We consider here 14 films that contain hafnium, whose density of states near the Fermi level and work function were computed with PBE in GPAW and are listed in the table that follows. Structural relaxation had been carried out in advance with PBEsol.

| crystal | crystal structure | film | DOS within 0.2 eV of the Fermi level (states/eV per atom) | work function (eV) |
|---|---|---|---|---|
| Hf3Rh2Sn5(11-20) | – | 8 Å, Rh at the surface | 0.59 | 4.218 |
| ZrHfSi2(010) | Pmc2_1 | 15.7 Å | 0.57 | 3.873 |
| Hf2Ge(101) | – | 8 Å, Hf at the surface | 0.71 | 3.547 |
| HfTa2N3(10-10) | – | 8 Å, Hf at the surface | 0.34 | 3.763 |
| Hf3Nb2C5(001) | – | 12 Å, Nb at the surface | 0.17 | 3.661 |
| HfTiCu2Ge2(100) | I4mm | 7.4 Å | 0.62 | 4.332 |
| HfCu(110) | CsCl type | 11.3 Å | 1.32 | 3.954 |
| LuZrHf2(11-20) | P-6m2 | 9.7 Å | 1.09 | 3.086 |
| HfCu2P2(0001) | P-3m1 | 18.2 Å | 0.15 | 4.416 |
| HfTiSi3Ge(100) | C2 | 8.6 Å | 0.47 | 4.073 |
| HfRu(110) | CsCl type | 11.3 Å | 0.59 | 4.327 |
| HfWO4(101) | P4/mmm | 5.7 Å | 0.64 | 3.914 |
| Hf2TiC3(10-10) | P-3m1 | 11.1 Å | 0.45 | 3.579 |
| HfTa2Pt2Si4(001) | – | 13 Å, Pt at the surface | 0.57 | 4.789 |

Of the crystals in the table, HfCu(110) has the highest density of states near the Fermi level, at 1.32 states/eV per atom, and HfCu2P2(0001) the lowest, at 0.15 states/eV per atom. No evident connection between the density of states near the Fermi level and the work function emerges from these values.